Calculated formation energy, band gap, effective electron mass and density for a set of crystals that contain oxygen

The following table reports calculated values of the formation energy, band gap, effective electron mass and density for 9 crystals that contain oxygen, obtained at the PBEsol level in VASP.

```
crystal    structure  formation energy (eV/atom)  band gap (eV)  electron mass (mₑ)  density (g/cm³)
Ti3GeO8          R3m                      -2.706          3.514                1.27             2.04
Ca3ZnO4         Cmmm                      -2.597          2.960                0.34             4.11
MgTiGeO5        Amm2                      -2.545          2.695                1.03             4.22
MgZnGeO4          Cm                      -1.863          1.427                0.29             4.52
RbHf2AlO6     P4/mmm                      -2.989          2.346                0.47             6.64
Ba2TaAsO6      Fm-3m                      -2.605          2.192                0.67             7.40
KHf2SbO6       I-42m                      -2.693          1.850                0.46             7.80
TaAsO4         P-4m2                      -1.952          0.752                0.47             8.19
KPb2BiO6       I-42m                      -1.072          0.950                2.41             8.55
```

TaAsO4 has the smallest band gap in the table, 0.752 eV, whereas that of Ti3GeO8, 3.514 eV, is the largest. In most of these crystals a higher density is matched by a smaller band gap, although this holds as a tendency rather than a rule. One departure from the trend concerns Ba2TaAsO6 and MgZnGeO4. Although the density of Ba2TaAsO6 is higher, at 7.40 g/cm³ compared with 4.52 g/cm³, its band gap is larger, 2.192 eV against 1.427 eV.